This table covers 6 crystals of space group Pmc2_1. Their band gaps were obtained from calculations with AM05 in VASP 6.6.1. Before these calculations, the structures had been relaxed using r2SCAN. Unlike the other columns, the mean atomic mass derives from the formula rather than from the calculations. As is common for AM05, the calculated band gaps tend to fall below the measured ones.

| crystal | band gap (eV) | mean atomic mass (u) |
|---|---|---|
| GaInSbAs | 0.0 | 95 |
| GaInAsN | 0.0 | 68 |
| GaInAsP | 0.5 | 73 |
| AlCdNO | 0.8 | 42 |
| CaAlNO | 1.9 | 24 |
| ZnAlNO | 2.0 | 31 |

In most pairs of crystals, the one whose mean atomic mass is higher has the smaller band gap. Take GaInAsP and GaInAsN. The mean atomic mass of GaInAsP is higher, 73 u against 68 u, but its band gap, 0.5 eV, is larger than that of GaInAsN, 0.0 eV. The mean band gap is 0.2 eV for the 3 crystals that contain indium and 1.6 eV for all other crystals in the table.